# Values of density and mean nearest-neighbour distance calculated for crystals of three elements

For 17 crystals of three elements, the density and mean nearest-neighbour distance were calculated with MACE-MPA-0. The calculations were performed with MACE, and the results are collected in the table. Unlike the other columns, the mean atomic mass is not obtained from the calculations but from the formula of each crystal.

```
crystal	density (g/cm³)	mean atomic mass (u)	mean nearest-neighbour distance (Å)
CoNiPt2 (I4/mmm)	15.629	126.95	2.6532
Ir4Si3Ge (R3)	14.176	115.72	2.4964
VAlOs2 (Heusler)	13.970	114.60	2.6058
Zr2InAu2 (P4/mbm)	10.886	138.24	2.8628
HfSO (P2_13)	8.202	75.52	2.2443
Al2CoCu3 (P4mm)	6.852	50.59	2.4897
Cd2SnO4 (spinel)	6.713	58.22	2.0987
Sr2PbO4 (Pbam)	6.570	63.78	2.3083
LaYO3 (R-3c)	5.812	55.16	2.2726
LaY3O6 (Pm)	5.704	50.16	2.2944
MgPbS2 (Pmmn)	5.440	73.91	2.6841
Zn3SO2 (Imm2)	4.988	43.37	2.0553
Ga6P5N (P31m)	4.259	48.93	2.2161
CaBe2Ge2 (P4/nmm)	4.193	40.67	2.4938
KLiTe2 (P6_3/mmc)	3.446	75.31	3.0686
AlGa2P3 (P6_3mc)	3.425	43.23	2.3851
NaScO2 (R-3m)	3.415	24.99	2.2314
```

The density ranges from 3.415 g/cm³ for NaScO2 to 15.629 g/cm³ for CoNiPt2. In general, a higher mean atomic mass is accompanied by a higher density. An exception to this trend is KLiTe2: its mean atomic mass is higher than that of Al2CoCu3 (75.31 u vs 50.59 u), yet its density is lower (3.446 g/cm³ vs 6.852 g/cm³). Although the atoms of KLiTe2 are heavier, KLiTe2 is the less dense of the two, because they take up more room (36.289 Å³ per atom against 12.260 Å³ for Al2CoCu3).